# Minimum direct gaps for a set of crystals that contain aluminium

Below you will find 6 crystals that contain aluminium, together with their minimum direct gaps. These numbers were calculated using ABINIT 10.8.3 and revPBE. Note for beginners: the structures were not relaxed with the same method. That step was done beforehand with PBEsol. The mean atomic mass in the table is not a result of the calculations. It follows directly from the chemical formula.

```
crystal           minimum direct gap (eV)  mean atomic mass (u)
Al8Sb4AsP3 (R3m)                     0.47                  54.4
Y2Al3Ga3N8 (Pm)                      2.64                  36.2
Sc2Al3Ga3N8 (Pm)                     2.98                  30.8
Al3Ga2BN6 (P31m)                     3.43                  26.3
Al2SiO5 (Cmcm)                       5.79                  20.3
Al2SiO5 (P-1)                        5.83                  20.3
```

Of the crystals in the table, Al2SiO5 (P-1) has the largest minimum direct gap, at 5.83 eV, and Al8Sb4AsP3 has the smallest, at 0.47 eV. Broadly speaking, where the minimum direct gap is larger, the mean atomic mass is lower.